**Point defects in crystals that contain tungsten, calculated density of states near the Fermi level and maximum atomic spin moment**

The table below holds density of states near the Fermi level and maximum atomic spin moment for 8 point defects in crystals that contain tungsten. All values were calculated with r2SCAN using the unnamed plane-wave code. Input structures: relaxed with PBEsol.

```json
[
  {"crystal": "Ru6WMo", "crystal structure": "P-6m2", "defect": "Fe-doped, cell of 24 atoms", "DOS within 0.4 eV of the Fermi level (states/eV per atom)": 0.88, "max. spin moment of an atom (μB)": 2.65},
  {"crystal": "Co3W", "crystal structure": "P6_3/mmc", "defect": "N interstitial, cell of 25 atoms", "DOS within 0.4 eV of the Fermi level (states/eV per atom)": 0.66, "max. spin moment of an atom (μB)": 0.82},
  {"crystal": "TaCo6W", "crystal structure": "P-6m2", "defect": "N interstitial, cell of 25 atoms", "DOS within 0.4 eV of the Fermi level (states/eV per atom)": 0.62, "max. spin moment of an atom (μB)": 0.81},
  {"crystal": "WMo2", "crystal structure": "C2/m", "defect": "Mn-doped, cell of 36 atoms", "DOS within 0.4 eV of the Fermi level (states/eV per atom)": 0.54, "max. spin moment of an atom (μB)": 3.12},
  {"crystal": "Zr2W2C3", "crystal structure": "R3m", "defect": "Fe-doped, cell of 28 atoms", "DOS within 0.4 eV of the Fermi level (states/eV per atom)": 0.36, "max. spin moment of an atom (μB)": 2.56},
  {"crystal": "CrW2MoN4", "crystal structure": "Cm", "defect": "W vacancy (site 2 of 2), cell of 23 atoms", "DOS within 0.4 eV of the Fermi level (states/eV per atom)": 0.31, "max. spin moment of an atom (μB)": 2.15},
  {"crystal": "CrWSi4", "crystal structure": "C2/m", "defect": "Mn-doped, cell of 36 atoms", "DOS within 0.4 eV of the Fermi level (states/eV per atom)": 0.13, "max. spin moment of an atom (μB)": 1.15},
  {"crystal": "WMoSi4", "crystal structure": "C2/m", "defect": "25% Fe", "DOS within 0.4 eV of the Fermi level (states/eV per atom)": 0.10, "max. spin moment of an atom (μB)": 1.86}
]
```

In this set, maximum atomic spin moment does not follow density of states near the Fermi level in any clear way. Crystals that contain molybdenum: 4, mean maximum atomic spin moment 2.44 μB. All others: mean 1.33 μB.